### Computed values of shear modulus, effective electron mass and maximum zone-centre phonon frequency without LO shift for crystals that contain oxygen

Calculations with r2SCAN, run in the unnamed code, provide the shear modulus, effective electron mass and maximum zone-centre phonon frequency without LO shift of the 11 crystals that contain oxygen listed below.

```
crystal             structure  shear modulus (GPa)  electron mass (mₑ)  max. phonon at Γ, no LO shift (cm⁻¹)
Ag2H6SeSO10                P1                 7.15               0.563                                  3490
CuBiO2                   R-3m                20.47               0.410                                   628
ZrSiO4                  F-43m                20.95               0.665                                  1067
SrBiSbO6                 P312                43.23               0.467                                   643
NaNbO3                    R3c                52.32               1.022                                   917
GaIn2BiO6                  R3                58.50               0.515                                   606
ScTaO4                   Pnc2                79.34               1.521                                   856
GaInO3                    R3c                81.54               0.213                                   657
Al3BiO6                    R3               100.67               0.626                                   755
Ba2SrHf3O9             P4/mmm               107.57               0.489                                   788
LaAlO3       cubic perovskite               143.94               0.556                                   664
```

As a rule, those crystals whose maximum zone-centre phonon frequency without LO shift is higher also have an effective electron mass that is larger. Not every crystal fits. Ag2H6SeSO10 has a higher maximum zone-centre phonon frequency without LO shift than ScTaO4 (3490 cm⁻¹ against 856 cm⁻¹), but a smaller effective electron mass (0.563 mₑ against 1.521 mₑ). Among the crystals in the table, Ag2H6SeSO10 has the highest maximum zone-centre phonon frequency without LO shift, at 3490 cm⁻¹, while GaIn2BiO6 has the lowest, at 606 cm⁻¹.